### Crystals of space group P3m1 and their calculated minimum optical phonon frequency, density and maximum zone-centre phonon frequency without LO shift

Using SevenNet at the SevenNet-0+D3(BJ) level, the minimum optical phonon frequency, density and maximum zone-centre phonon frequency without LO shift were computed for 9 crystals of space group P3m1, and the table below reports them.

| crystal | min. optical phonon at Γ (cm⁻¹) | density (g/cm³) | max. phonon at Γ, no LO shift (cm⁻¹) |
|---|---|---|---|
| LiPO2 | -312.96 | 2.5 | 1020.55 |
| Al3Ga5Se6S2 | 10.93 | 4.2 | 479.08 |
| AlGa3Sb2As2 | 31.32 | 5.1 | 291.03 |
| GaAlAs2 | 73.17 | 4.5 | 304.36 |
| CdHg2Se3 | 17.30 | 7.1 | 179.27 |
| Ga3InS4 | 19.01 | 4.1 | 323.81 |
| In2TeSe | 12.42 | 5.6 | 219.48 |
| CaZnCdTe3 | 18.98 | 4.8 | 217.79 |
| Al2GaAs3 | 63.48 | 4.2 | 324.38 |

Of the crystals in the table, CdHg2Se3 has the highest density, at 7.1 g/cm³, and LiPO2 the lowest density, at 2.5 g/cm³. In general, a higher maximum zone-centre phonon frequency without LO shift goes along with a lower density in these crystals, with some exceptions. A counterexample appears with Al3Ga5Se6S2 and Ga3InS4: with 479.08 cm⁻¹ against 323.81 cm⁻¹, Al3Ga5Se6S2 has the higher maximum zone-centre phonon frequency without LO shift, and still its density is higher, at 4.2 g/cm³ compared with 4.1 g/cm³.

Where the table lists a negative phonon frequency, the value should be read as imaginary, and such a frequency means the structure is not stable as given.